### Comparison of basal-plane product of resistivity and mean free path, maximum atomic spin moment and Drude plasma energy across crystals of space group P3m1

This table collects the basal-plane product of resistivity and mean free path, maximum atomic spin moment and Drude plasma energy of 8 crystals of space group P3m1. The values come from PBE calculations carried out in VASP 6.6.1.

| crystal | basal-plane product of resistivity and mean free path (×10⁻¹⁶ Ω m²) | max. spin moment of an atom (μB) | Drude plasma energy (eV) |
|---|---|---|---|
| CoNiSi | 10.17 | 0.1 | 3.69 |
| TiVCN | 24.68 | 0.4 | 3.12 |
| TiAl2Co | 19.78 | 0.5 | 2.46 |
| MnFe2Co | 4.91 | 1.3 | 5.35 |
| CoRu | 5.60 | 1.5 | 5.84 |
| FeCo2Ni | 7.13 | 2.5 | 5.58 |
| FeCoPt | 6.11 | 2.8 | 5.84 |
| FeNiPt | 5.63 | 2.8 | 6.41 |

Dividing the table by whether the crystals contain iron gives 4 crystals with a mean maximum atomic spin moment of 2.4 μB and a remainder with a mean of 0.6 μB. The maximum atomic spin moment and the Drude plasma energy broadly increase together across the table. An exception is TiAl2Co. With a larger maximum atomic spin moment than CoNiSi (0.5 μB and 0.1 μB), it has the lower Drude plasma energy (2.46 eV and 3.69 eV).